### Point defects in crystals that contain copper: distance to the site's neighbours and maximum atomic spin moment

Below, 17 point defects in crystals that contain copper are compared by their distance to the site's neighbours and maximum atomic spin moment. Every entry is a calculated result, obtained with PBE in the unnamed plane-wave code.

```
crystal      crystal structure                                          defect  mean distance to neighbours (Å)  max. spin moment of an atom (μB)
CuO                     P6_3mc                       B-doped, cell of 36 atoms                            1.498                               0.3
LaInCu2O4                 C2/m  6.25% N, +2% biaxial strain in the (001) plane                            1.784                               0.3
LaCuO2                    R-3m                                        12.5% Zn                            1.874                               0.1
AlCuSnO4                  Imma                                         12.5% N                            1.894                               0.3
GaInCu2O4                P-3m1                      Pt-doped, cell of 32 atoms                            2.008                               0.2
FeCu2GeS4                I-42m                      Al-doped, cell of 32 atoms                            2.283                               3.1
Cr4AlCuS8                F-43m                      Ni-doped, cell of 28 atoms                            2.366                               2.7
CeCu2Ge2                I4/mmm                      Ga-doped, cell of 25 atoms                            2.458                               0.6
Co2Cu3                    R-3m                                        7.14% Ni                            2.533                               1.6
CoNiCu2                     Cm                      Al-doped, cell of 24 atoms                            2.550                               1.6
Al4CuRu                 P4/nmm                      Mn-doped, cell of 24 atoms                            2.551                               2.4
FeCuSeO                   P3m1                                          25% Cl                            2.560                               3.3
Zn2Cu5                    R-3m                                        12.5% Mn                            2.622                               3.1
Al3Cu2PtIr2               Cmm2                      Fe-doped, cell of 32 atoms                            2.677                               2.7
AlCu                      C2/m                      Fe-doped, cell of 30 atoms                            2.694                               2.5
Al2CuIr                   Cmme                      Fe-doped, cell of 32 atoms                            2.698                               2.8
MnCu2SnS4                I-42m                                        6.25% Br                            2.784                               3.9
```

In general, the maximum atomic spin moment rises with the distance to the site's neighbours, though not in every case. The tendency does not hold for Mn-doped Al4CuRu and Al-doped FeCu2GeS4: Mn-doped Al4CuRu has the larger distance to the site's neighbours, 2.551 Å against 2.283 Å, but a smaller maximum atomic spin moment, 2.4 μB against 3.1 μB.

The distance to the site's neighbours ranges from 1.498 Å for B-doped CuO to 2.784 Å for MnCu2SnS4 with 6.25% Br. A mean distance to the site's neighbours of 1.936 Å is found for the 6 crystals that contain oxygen. The rest of the table gives a mean of 2.565 Å.